## Band gap, formation energy and volume per atom of crystals of space group I4/m

Here we look at 9 crystals of space group I4/m. Their band gap, formation energy and volume per atom were calculated with HSE06 in the unnamed code and are given in the table.

```
crystal    band gap (eV)  formation energy (eV/atom)  volume per atom (Å³)
TaAg4              0.000                       0.449                17.267
TaPt4              0.000                      -0.686                15.466
Hf5S4              0.000                      -1.195                19.598
Zr5Se4             0.000                      -1.281                21.914
Sr2AgSbO6          2.227                      -1.680                13.361
Sr5TeSe4           2.921                      -2.185                32.177
Ca2TiPtO6          2.577                      -2.406                11.312
ScTaPb2O6          3.402                      -2.412                13.305
Sr2TiPtO6          2.640                      -2.423                11.955
```

On the whole, the formation energy goes down as the band gap goes up: where the band gap is larger, the formation energy tends to be lower. Not every pair fits. Sr5TeSe4 has a band gap of 2.921 eV and Ca2TiPtO6 one of 2.577 eV, so the band gap of Sr5TeSe4 is larger, but the formation energy of Sr5TeSe4 is higher: -2.185 eV/atom, compared with -2.406 eV/atom for Ca2TiPtO6.